None of the numbers below were measured. The density and volume per atom of these 11 crystals that contain magnesium were calculated with LDA in VASP 6.6.1. The mean atomic mass is not a calculated result. It follows directly from each crystal's formula.

```
crystal	density (g/cm³)	volume per atom (Å³)	mean atomic mass (u)
MgH2 (P6/mmm)	1.9	7.71	8.8
MgZn3 (Cu3Au type)	6.2	14.75	55.1
MgSi (P4/mmm)	2.7	16.36	26.2
LiMg (P4/mmm)	1.4	18.73	15.6
LiMg (Pmma)	1.4	18.78	15.6
LiMg (P-3m1)	1.3	20.16	15.6
LiMg2 (R32)	1.5	20.21	18.5
Sr2MgAl3 (P6_3/mmc)	3.3	23.61	46.7
SrMg (CsCl type)	2.8	33.14	56.0
SrMg (P-3m1)	2.6	35.45	56.0
SrMg (WC type)	2.6	36.24	56.0
```

Crystals with a higher mean atomic mass tend to have a larger volume per atom as well, though not in every case. Compare MgZn3 with LiMg (P-3m1). MgZn3 has a higher mean atomic mass, 55.1 u against 15.6 u, and still its volume per atom, at 14.75 Å³, is smaller than that of LiMg (P-3m1), at 20.16 Å³. MgZn3 and SrMg (CsCl type) have nearly the same mean atomic mass, 55.1 u and 56.0 u, but clearly different volumes per atom: 14.75 Å³ against 33.14 Å³. No crystal in the table exceeds the volume per atom of SrMg (WC type), at 36.24 Å³, and none falls below that of MgH2, at 7.71 Å³. Among the 4 crystals that contain strontium, the mean volume per atom is 32.11 Å³. The remaining crystals average 16.67 Å³.